This table holds calculated values of effective hole mass and minimum direct gap for 6 crystals of space group Cm. The calculations used r2SCAN and were run in the unnamed code. Before these calculations, all structures were relaxed with a different method, PBEsol. Mean atomic masses are taken from the formulas and do not depend on the calculations. Whether each of these crystals can actually be made is not settled by such calculations, and some are known only on paper.

```
crystal       mean atomic mass (u)  hole mass (mₑ)  minimum direct gap (eV)
Al2In4As3P3                  69.24            0.19                      1.3
AlGaIn2O6                    42.23            2.30                      2.2
Si7Ge5                       46.65            0.19                      0.7
AlGaIn2As3P                  72.76            0.16                      1.0
AlGa4InAs2P4                 57.87            0.24                      1.8
Ga5InP6                      54.11            0.22                      1.9
```

As the minimum direct gap grows, the effective hole mass tends to grow with it, though not in every case. Compare AlGaIn2As3P and Si7Ge5: the minimum direct gap is 1.0 eV for AlGaIn2As3P and 0.7 eV for Si7Ge5, while the effective hole mass is 0.16 mₑ and 0.19 mₑ. Against the tendency, the effective hole mass of AlGaIn2As3P is smaller. No crystal in the table exceeds the effective hole mass of AlGaIn2O6, and none falls below that of AlGaIn2As3P. The mean effective hole mass is 0.20 mₑ for the 3 crystals that contain arsenic and 0.90 mₑ for the remaining ones.